Table of density of states near the Fermi level and substitution energy for point defects in crystals that contain molybdenum

For 13 point defects in crystals that contain molybdenum, the density of states near the Fermi level and substitution energy were calculated in GPAW 26.7.0 with PBE, and the table collects the results.

\begin{tabular}{lrrrr}
\hline
crystal & crystal structure & defect & DOS within 0.4 eV of the Fermi level (states/eV per atom) & substitution energy (eV) \\
\hline
NiMoSi & half-Heusler & Fe-doped, cell of 24 atoms & 1.14 & -0.885 \\
Mo5Si3 & P6\_3/mcm & Nb-doped, cell of 32 atoms & 0.82 & -0.672 \\
ZrHfMo4 & F-43m & Ti-doped, cell of 24 atoms & 0.65 & 0.557 \\
ScTaMo4 & F-43m & Zr-doped, cell of 24 atoms & 0.59 & -0.247 \\
Mo3Si & Pm-3n & As-doped, cell of 32 atoms & 0.51 & 1.128 \\
WMoN2 & P3m1 & Nb-doped, cell of 32 atoms & 0.42 & -1.754 \\
TiNb2MoN4 & P-3m1 & W-doped, cell of 32 atoms & 0.40 & 1.915 \\
WMo3N4 & P-3m1 & Ta-doped, cell of 32 atoms & 0.40 & -1.599 \\
TiAl10Mo & R-3 & Ge-doped, cell of 48 atoms & 0.39 & 0.237 \\
MoGe2 & I4/mmm & Re-doped, cell of 27 atoms & 0.26 & 0.735 \\
MoSiGe & I4mm & Pb-doped, cell of 27 atoms & 0.21 & 2.436 \\
Al10WMo & P312 & Sn-doped, cell of 36 atoms & 0.21 & 1.138 \\
WMoSi3Ge & P4mm & Pb-doped, cell of 24 atoms & 0.20 & 2.696 \\
\hline
\end{tabular}

- The density of states near the Fermi level ranged from 0.20 states/eV per atom for Pb-doped WMoSi3Ge to 1.14 states/eV per atom for Fe-doped NiMoSi.
- As a tendency, crystals with a higher density of states near the Fermi level showed a lower substitution energy.
- This did not hold for Ti-doped ZrHfMo4 and Ta-doped WMo3N4. Ti-doped ZrHfMo4 had a higher density of states near the Fermi level (0.65 states/eV per atom, against 0.40 states/eV per atom for Ta-doped WMo3N4), and yet its substitution energy was higher: 0.557 eV against -1.599 eV.
- For the crystals that contain germanium, 3 in all, the mean density of states near the Fermi level came to 0.22 states/eV per atom. The others averaged 0.55 states/eV per atom.